Films that contain nickel: density of states near the Fermi level, surface energy, work function and mean nearest-neighbour distance

The table below lists the density of states near the Fermi level, surface energy, work function and mean nearest-neighbour distance of 6 films that contain nickel, as calculated with r2SCAN in VASP.

| crystal | crystal structure | film | DOS within 0.2 eV of the Fermi level (states/eV per atom) | surface energy (J/m²) | work function (eV) | mean nearest-neighbour distance (Å) |
|---|---|---|---|---|---|---|
| NiSi(101) | P4/mmm | 10.1 Å | 0.3 | 0.65 | 4.8 | 2.3994 |
| Al3NiCuPt(110) | P4mm | 6.3 Å | 0.4 | 1.27 | 4.8 | 2.5104 |
| Ni3Sn4(001) | C2/m | 15.0 Å | 0.5 | 0.99 | 4.4 | 2.5597 |
| NiAs2(001) | Pnnm | 3.6 Å | 0.6 | 0.98 | 5.3 | 2.2694 |
| NiPdGe2(100) | Pmn2_1 | 3.5 Å | 0.6 | 1.15 | 5.0 | 2.4416 |
| LaNi2Si(11-20) | R-3m | 8.0 Å | 0.8 | 1.53 | 3.6 | 2.4539 |

A larger work function is, for the most part, accompanied by a smaller mean nearest-neighbour distance. Al3NiCuPt(110) departs from this trend. Its work function is larger than that of LaNi2Si(11-20) (4.8 eV against 3.6 eV), yet its mean nearest-neighbour distance is larger (2.5104 Å against 2.4539 Å). The work function ranges from 3.6 eV for LaNi2Si(11-20) to 5.3 eV for NiAs2(001).